The table lists the band gaps of 11 crystals that contain zinc, calculated with HSE06@PBE in GPAW. All crystal structures had previously been relaxed using PBEsol. The mean atomic mass is fixed by the formula of each crystal.

```
crystal,band gap (eV),mean atomic mass (u)
ZnCd5Se6 (R3),1.5,91.77
MgZn5Te3Se3 (P3m1),1.6,80.91
Zn3BeO4 (P3m1),3.1,33.64
ZnCd3F8 (Cmmm),5.1,46.22
MgZnSi2O6 (R3),6.6,24.18
MgZn5S6 (P3m1),3.5,45.30
SrZnF4 (P4/mmm),6.3,38.17
ZnBe2Cd3Te6 (P1),2.2,98.85
NaZnHI2 (Pmmm),1.2,68.64
ZnSe (P6_3mc),2.4,72.18
MgZnSn2O6 (Pm),2.1,42.31
```

A higher mean atomic mass mostly goes with a smaller band gap in this table. ZnBe2Cd3Te6 has a higher mean atomic mass than NaZnHI2, 98.85 u against 68.64 u. Its band gap is nevertheless larger, 2.2 eV against 1.2 eV.